Here we look at 8 crystals with the rutile structure that contain lead. For each one, the density, mean nearest-neighbour distance, band gap and lattice parameter c were calculated with PBEsol, using VASP. Measured band gaps are usually larger than those calculated with PBEsol.

| crystal | density (g/cm³) | mean nearest-neighbour distance (Å) | band gap (eV) | c (Å) |
|---|---|---|---|---|
| PbI2 | 5.67 | 3.1928 | 1.9 | 4.7335 |
| PbBr2 | 5.43 | 2.9991 | 2.4 | 4.5154 |
| PbCl2 | 4.71 | 2.8652 | 2.9 | 4.3715 |
| PbS2 | 5.75 | 2.6358 | 0.0 | 3.9747 |
| PbF2 | 6.71 | 2.4314 | 3.6 | 3.8880 |
| PbH2 | 7.53 | 2.2093 | 0.0 | 3.7742 |
| FePb2 | 11.02 | 2.5751 | 0.0 | 3.3883 |
| RuPb2 | 11.17 | 2.6589 | 0.0 | 3.3754 |

There is a tendency here: the larger the mean nearest-neighbour distance, the larger the lattice parameter c. It does not hold for every pair. Compared with PbF2, RuPb2 has the larger mean nearest-neighbour distance (2.6589 Å against 2.4314 Å), yet its lattice parameter c of 3.3754 Å is smaller than the 3.8880 Å of PbF2. The series PbF2 2.4314 Å, PbCl2 2.8652 Å, PbBr2 2.9991 Å, PbI2 3.1928 Å changes just one element, going down a group of the periodic table. At each step, the mean nearest-neighbour distance increases.